### Computed Fermi velocity and density of states near the Fermi level, crystals that contain carbon

For 9 crystals that contain carbon, the table gives the Fermi velocity and density of states near the Fermi level as calculated with LDA in Elk. We relax the crystal structures with PBEsol before these calculations. The formula gives the mean atomic mass, so no calculation enters it.

```
crystal          mean atomic mass (u)  mean Fermi velocity (×10⁵ m/s)  DOS within 0.2 eV of the Fermi level (states/eV per atom)
Y2C (R-3m)                      63.27                             2.3                                                       0.95
HfTaCN (P3m1)                   96.36                             3.2                                                       0.67
CuRuBC (Amm2)                   46.86                             3.5                                                       0.45
Ta2CN (P3m1)                    96.98                             3.7                                                       0.59
ZrAlCN (P4/mmm)                 36.06                             5.2                                                       0.25
ZrC (rock salt)                 51.62                             5.6                                                       0.15
TaC (P6_3/mmc)                  96.48                             6.4                                                       0.41
YC2 (P6/mmm)                    37.64                             6.4                                                       0.40
HfNbC2 (P4/mmm)                 73.85                             7.0                                                       0.30
```

The table places Y2C at one end of the density of states near the Fermi level range, with 0.95 states/eV per atom, and ZrC at the other, with 0.15 states/eV per atom. Crystals with a higher density of states near the Fermi level mostly have a lower Fermi velocity. The tendency does not hold for TaC and ZrAlCN. With 0.41 states/eV per atom against 0.25 states/eV per atom, TaC has the higher density of states near the Fermi level, yet its Fermi velocity (6.4 ×10⁵ m/s) is higher than that of ZrAlCN (5.2 ×10⁵ m/s). The calculations do not establish that each crystal can be made, and a few of them exist only on paper.